## Table of ionisation energy and surface energy for films with (010) faces

The following values of ionisation energy and surface energy for 11 films with (010) faces are calculated, not measured. The calculations used PBE as implemented in Quantum ESPRESSO.

```json
[
  {"crystal": "Sc4AlInN6(010)", "crystal structure": "Pmmn", "film": "9.4 Å", "ionisation energy (eV)": 3.49, "surface energy (J/m²)": 2.4},
  {"crystal": "AlGa2N3(010)", "crystal structure": "Imm2", "film": "19.1 Å", "ionisation energy (eV)": 5.86, "surface energy (J/m²)": 1.7},
  {"crystal": "Ge2N2O(010)", "crystal structure": "Cmc2_1", "film": "8.8 Å", "ionisation energy (eV)": 6.58, "surface energy (J/m²)": 1.4},
  {"crystal": "LuTaO4(010)", "crystal structure": "C2/c", "film": "16.3 Å", "ionisation energy (eV)": 7.17, "surface energy (J/m²)": 1.3},
  {"crystal": "MgZnO2(010)", "crystal structure": "Cm", "film": "6.6 Å", "ionisation energy (eV)": 5.75, "surface energy (J/m²)": 1.1},
  {"crystal": "ZnCdO2(010)", "crystal structure": "Pmc2_1", "film": "12.1 Å", "ionisation energy (eV)": 5.52, "surface energy (J/m²)": 0.7},
  {"crystal": "Al4SbAs3(010)", "crystal structure": "Cm", "film": "6.2 Å", "ionisation energy (eV)": 5.21, "surface energy (J/m²)": 0.7},
  {"crystal": "ZrGeO4(010)", "crystal structure": "P2_1/m", "film": "7.4 Å", "ionisation energy (eV)": 7.08, "surface energy (J/m²)": 0.6},
  {"crystal": "Au2S3(010)", "crystal structure": "Fdd2", "film": "3.6 Å", "ionisation energy (eV)": 5.75, "surface energy (J/m²)": 0.5},
  {"crystal": "NbBiO4(010)", "crystal structure": "P2/c", "film": "5.7 Å", "ionisation energy (eV)": 7.18, "surface energy (J/m²)": 0.3},
  {"crystal": "ZnCd3Te2Se2(010)", "crystal structure": "Cm", "film": "4.4 Å", "ionisation energy (eV)": 5.60, "surface energy (J/m²)": 0.2}
]
```

No clear trend links the ionisation energy to the surface energy among these crystals. Crystals that contain nitrogen, of which there are 3, have a mean surface energy of 1.8 J/m². The rest average 0.7 J/m².